Table of lattice thermal conductivity at 300 K and transverse speed of sound, crystals that contain phosphorus

Below are lattice thermal conductivity at 300 K and transverse speed of sound of 7 crystals that contain phosphorus. The values come from PET-OMat-S calculations run in UPET.

| crystal | lattice thermal conductivity at 300 K (W/(m K)) | transverse speed of sound (km/s) |
|---|---|---|
| In4SbAs2P (R3m) | 7.46 | 2.076 |
| In3AsP2 (P-4m2) | 27.89 | 2.460 |
| In2BP3 (I-4m2) | 9.90 | 2.922 |
| Al4SbAs2P (R3m) | 26.77 | 3.211 |
| Al2InAsP2 (I-4m2) | 27.14 | 3.259 |
| Al7As6P (R3m) | 47.65 | 3.452 |
| GaB3P4 (P-43m) | 78.29 | 5.362 |

Transverse speed of sound ranges from 2.076 km/s for In4SbAs2P to 5.362 km/s for GaB3P4. In most pairs of crystals, the one with the higher transverse speed of sound also has the higher lattice thermal conductivity at 300 K. Compare Al4SbAs2P and In3AsP2: transverse speed of sound is 3.211 km/s and 2.460 km/s, lattice thermal conductivity at 300 K is 26.77 W/(m K) and 27.89 W/(m K). So Al4SbAs2P has the higher transverse speed of sound but the lower lattice thermal conductivity at 300 K. The 4 crystals that contain indium have a mean transverse speed of sound of 2.679 km/s. The others average 4.008 km/s. Calculations like these say nothing about synthesis. Some of the crystals listed exist only on paper.